For 15 crystals that contain iodine, the density, band gap and mean nearest-neighbour distance were obtained from rev-vdW-DF2 calculations in CP2K and are collected in the following table. The values of the mean atomic mass follow from the formula of each crystal and are not computed quantities.

| crystal | structure | density (g/cm³) | band gap (eV) | mean nearest-neighbour distance (Å) | mean atomic mass (u) |
|---|---|---|---|---|---|
| ZrIN | R-3m | 6.028 | 0.678 | 2.47 | 77.38 |
| LaTaP2I2 | R-3m | 6.748 | 0.000 | 2.76 | 105.93 |
| RbLiI2 | P4/mmm | 3.505 | 2.975 | 3.44 | 86.55 |
| SbSI | Pnma | 5.093 | 1.515 | 2.74 | 93.57 |
| WMoAs2I2 | P-6m2 | 8.293 | 0.000 | 2.71 | 113.91 |
| Hf2P3I3 | Pm | 5.687 | 0.273 | 2.55 | 103.83 |
| CsSnI2Br | P4/mmm | 4.188 | 0.493 | 3.29 | 117.06 |
| W4PI | P4mm | 13.367 | 0.000 | 2.71 | 148.87 |
| WMoBi2I2 | P-6m2 | 9.690 | 0.000 | 2.90 | 158.59 |
| NbSbI4Cl4 | Imm2 | 4.351 | 0.285 | 2.61 | 86.41 |
| Ta4PI | P4mm | 12.236 | 0.000 | 2.75 | 146.95 |
| As4PI | P4mm | 5.162 | 0.000 | 2.56 | 76.26 |
| SnPbI2Br2 | Pm | 5.205 | 1.798 | 3.14 | 123.25 |
| Ta2PIN2 | Pc | 7.568 | 0.000 | 2.26 | 91.30 |
| BaIF | P4/nmm | 5.397 | 3.942 | 3.00 | 94.41 |

A tendency for the density to be lower in crystals whose band gap is larger can be seen in the table. This tendency does not hold for BaIF and CsSnI2Br. Although BaIF has the larger band gap of the two (3.942 eV against 0.493 eV), its density, 5.397 g/cm³, is higher than that of CsSnI2Br, 4.188 g/cm³. The trend is not followed by ZrIN and As4PI either. With 0.678 eV, ZrIN has the larger band gap of the two (compared with 0.000 eV for As4PI), but its density of 6.028 g/cm³ is higher than that of As4PI, 5.162 g/cm³.